Tabulated volume per atom, formation energy and density of crystals that contain lithium

For 14 crystals that contain lithium, the volume per atom, formation energy and density were calculated with MACE-MPA-0 in MACE 0.3.16. The results are given in the following table.

| crystal | structure | volume per atom (Å³) | formation energy (eV/atom) | density (g/cm³) |
|---|---|---|---|---|
| LiAlIr4O8 | F-43m | 11.098 | −1.113 | 9.948 |
| LiOsO3 | R-3c | 10.026 | −1.473 | 8.121 |
| LiAg2Ge | Heusler | 16.512 | −0.163 | 7.424 |
| LiZn2Ag | Heusler | 15.317 | −0.182 | 6.655 |
| Ba3LiRu2O9 | P6_3/mmc | 14.324 | −2.033 | 5.913 |
| LiGaO2 | Fd-3m | 9.040 | −2.105 | 4.990 |
| LiP2HO6 | R32 | 7.013 | −1.576 | 3.928 |
| Na3LiCu4O4 | Imm2 | 14.962 | −1.113 | 3.645 |
| LiInAsCl | R3m | 26.718 | −0.921 | 3.607 |
| Ca2Li2SbAs | Pmm2 | 23.749 | −0.855 | 3.388 |
| Li4ZrTiSi2O10 | P4mm | 10.921 | −2.876 | 3.235 |
| LiAlO2 | P3m1 | 10.337 | −2.622 | 2.647 |
| LiAlO2 | R3m | 10.451 | −2.605 | 2.618 |
| Na3LiO2 | Pn-3m | 13.319 | −1.367 | 2.242 |

The data indicate that volume per atom and formation energy tend to increase together. A larger volume per atom is mostly accompanied by a higher formation energy. This does not hold for Li4ZrTiSi2O10 and LiP2HO6. The volume per atom is 10.921 Å³ for Li4ZrTiSi2O10 and 7.013 Å³ for LiP2HO6, whereas the formation energy is −2.876 eV/atom for Li4ZrTiSi2O10 and −1.576 eV/atom for LiP2HO6, so that the formation energy of Li4ZrTiSi2O10 is lower. The highest formation energy in the table belongs to LiAg2Ge (−0.163 eV/atom). The lowest belongs to Li4ZrTiSi2O10 (−2.876 eV/atom).